The table lists the formation energy and lattice parameter a of 9 crystals with the Heusler structure that contain gold, calculated with PBEsol in VASP.

```
crystal  formation energy (eV/atom)  a (Å)
MnAu2Sn                     -0.0013  6.596
CuAu2Sn                     -0.0107  6.514
AuPd2Ge                     -0.2446  6.266
Mg2CdAu                     -0.3658  6.665
HfInAu2                     -0.4434  6.686
Y2AgAu                      -0.6122  7.122
Sr2AuP                      -0.8869  7.418
Ba2AuP                      -0.8927  7.733
Ca2AuP                      -0.9164  7.048
```

With -0.0013 eV/atom, the formation energy of MnAu2Sn is the highest in the table. The formation energy of Ca2AuP, -0.9164 eV/atom, is the lowest. On the whole, the lattice parameter a and the formation energy move in opposite directions: where the lattice parameter a is larger, the formation energy is mostly lower. Not every pair follows the tendency. MnAu2Sn has the larger lattice parameter a (6.596 Å, compared with 6.266 Å for AuPd2Ge), yet its formation energy is higher (-0.0013 eV/atom, compared with -0.2446 eV/atom).